Calculated volume per atom and density of states near the Fermi level of crystals that contain aluminium

This table covers 8 crystals that contain aluminium. The volume per atom and density of states near the Fermi level shown for each were calculated with AM05, with VASP as the code.

| crystal | structure | volume per atom (Å³) | DOS within 0.2 eV of the Fermi level (states/eV per atom) |
|---|---|---|---|
| Sc3Al3Ga2Pt | P-62m | 17.344 | 0.267 |
| AlCuAg | P3m1 | 14.525 | 0.302 |
| Al2Pd | P-62m | 14.878 | 0.334 |
| Sc3Al3Ga2Ir | P-62m | 17.274 | 0.370 |
| AlCuPt2 | I-4m2 | 13.797 | 0.373 |
| Al3Ni | Cmmm | 13.865 | 0.402 |
| SrAl2InAs | P3m1 | 25.291 | 0.405 |
| Al2Mo | Cmmm | 14.882 | 0.716 |

In this table there is no clear relation between the density of states near the Fermi level and the volume per atom. The density of states near the Fermi level barely differs between Al3Ni (0.402 states/eV per atom) and SrAl2InAs (0.405 states/eV per atom), yet the volume per atom is 13.865 Å³ for the first and 25.291 Å³ for the second. Looking at the density of states near the Fermi level, Al2Mo comes out on top with 0.716 states/eV per atom, and Sc3Al3Ga2Pt comes last with 0.267 states/eV per atom.